Here are the defect formation energy, maximum gap near the Fermi level and maximum shift of a host atom I calculated for 13 point defects in crystals that contain aluminium, using PBE as implemented in VASP 6.6.1.

```
crystal      crystal structure                                             defect  defect formation energy (eV)  max. gap near the Fermi level (eV)  max. shift of a host atom (Å)
Al3In2SbAs4                 Cm  Sb-on-Al antisite (site 1 of 3), cell of 30 atoms                          1.95                                0.27                           0.33
AlInCu2O4                 R-3m                  Li interstitial, cell of 33 atoms                         -0.02                                0.28                           0.28
ScAlInN3                  P3m1                   N interstitial, cell of 25 atoms                          3.43                                0.52                           0.57
Al5CuS8                  F-43m   S-on-Al antisite (6-fold site), cell of 28 atoms                          4.95                                0.62                           0.16
AlGa5P6                     Cm                  Cu interstitial, cell of 25 atoms                          1.93                                0.66                           0.07
AlAs               zinc blende                  Al interstitial, cell of 33 atoms                          4.60                                0.77                           0.15
AlGaCu2O4                P-3m1                       Al vacancy, cell of 31 atoms                          9.16                                0.83                           0.17
AlGaIn2O6                P-6m2         O vacancy (next to 1 Al), cell of 29 atoms                          4.44                                0.83                           0.19
AlGa5N6                     Cm         Ga vacancy (site 1 of 5), cell of 23 atoms                          6.92                                0.96                           0.20
AlN                   wurtzite                 Al-on-N antisite, cell of 36 atoms                          8.59                                1.71                           0.74
AlInO3                     R3c                Al-on-In antisite, cell of 40 atoms                         -3.11                                2.44                           0.23
Al2GaInO6                   R3                Al-on-In antisite, cell of 40 atoms                         -3.49                                3.03                           0.23
Al2O3                      R-3         Al vacancy (site 1 of 3), cell of 39 atoms                         11.88                                5.43                           0.15
```

Sorting the table by maximum gap near the Fermi level does not bring the defect formation energy into any recognisable order. Among the crystals that contain oxygen, of which there are 6, the mean maximum gap near the Fermi level comes to 2.14 eV. The other crystals have a mean of 0.79 eV. Of all the crystals in the table, the Al vacancy in Al2O3 has the largest maximum gap near the Fermi level, at 5.43 eV, while the Sb-on-Al antisite in Al3In2SbAs4 has the smallest, at 0.27 eV. The defects considered are neutral, and the energies are for exchanging atoms with the pure elements.